Crystals that contain titanium: calculated Debye temperature, shear modulus and volume per atom

We calculated the Debye temperature, shear modulus and volume per atom of 8 crystals that contain titanium at the PBEsol level with VASP 6.6.1. The values are listed in the table below.

```
crystal    structure  elastic Debye temperature (K)  shear modulus (GPa)  volume per atom (Å³)
HfTiCN          P3m1                         598.45               155.48                 10.77
TiTaSi2       P4/mmm                         345.23                49.58                 16.34
SrTiO3        P4/mbm                         691.24               117.29                 11.83
TiVGe2          Pmm2                         417.59                64.87                 14.82
ZrHfTi2N4       Pmm2                         654.69               156.46                 10.47
TiTa2Si2      P4/mbm                         486.48               136.07                 15.17
TiAlCoPt        Pmmm                         394.15                80.05                 13.59
NaLaTi2O6     P4/mmm                         650.62                99.21                 11.56
```

The volume per atom ranges from 10.47 Å³ for ZrHfTi2N4 to 16.34 Å³ for TiTaSi2. There is a general tendency for the shear modulus to decrease as the volume per atom increases. TiTa2Si2 and TiAlCoPt depart from this trend: TiTa2Si2 has the larger volume per atom (15.17 Å³ against 13.59 Å³), yet its shear modulus is higher (136.07 GPa against 80.05 GPa).